**Notes on Debye temperature, linear thermal expansion coefficient at 300 K and density in crystals that contain osmium**

Table of Debye temperature, linear thermal expansion coefficient at 300 K and density, calculated with PET-OMAD-S in UPET, covering 9 crystals that contain osmium.

| crystal | elastic Debye temperature (K) | linear thermal expansion at 300 K (×10⁻⁶/K) | density (g/cm³) |
|---|---|---|---|
| OsP4 (P2_1/c) | 512.2 | 5.5 | 6.8 |
| Al2Os (I4/mmm) | 479.1 | 7.8 | 9.8 |
| Al2CoOs (P4/mmm) | 489.8 | 8.1 | 10.1 |
| Ru3OsSi4 (Im-3m) | 489.5 | 9.4 | 10.1 |
| Ti3Ru2Os (P-3m1) | 441.4 | 7.4 | 10.5 |
| LaOs2Si2 (I4/mmm) | 337.8 | 7.1 | 10.9 |
| RuOs3Si4 (Im-3m) | 450.4 | 8.6 | 13.0 |
| AlOs (CsCl type) | 404.5 | 7.4 | 13.5 |
| ZrOs (CsCl type) | 338.0 | 6.4 | 13.6 |

Most crystals with a higher density have a lower Debye temperature, but the trend is not strict. Compare AlOs with LaOs2Si2: AlOs has the higher density (13.5 g/cm³ against 10.9 g/cm³) but the higher Debye temperature (404.5 K against 337.8 K).